# Crystals that contain lead: formation energy and Debye temperature

This entry collects 7 crystals that contain lead. For each one, the formation energy and Debye temperature were calculated with rev-vdW-DF2, and the runs were done in CP2K 2026.2.

| crystal | formation energy (eV/atom) | elastic Debye temperature (K) |
|---|---|---|
| LaSnPb2 (P4/mmm) | -0.472 | 156 |
| Sn2Pb2TeSe2S (P4/mmm) | -0.508 | 212 |
| PbS (rock salt) | -0.721 | 223 |
| LaSn2Pb (P4/mmm) | -0.509 | 174 |
| Si3Ge5Pb2 (I-4m2) | 0.201 | 265 |
| LaPb3 (Cu3Au type) | -0.437 | 143 |
| Pb2TeS (P4/mmm) | -0.488 | 195 |

The Debye temperature spans a range from 143 K for LaPb3 up to 265 K for Si3Ge5Pb2, which mark the lowest and highest values in the set. In this table the formation energy and the Debye temperature show no clear relation to each other. A mean Debye temperature of 158 K is found for the 3 crystals that contain lanthanum, against 224 K for the remaining ones.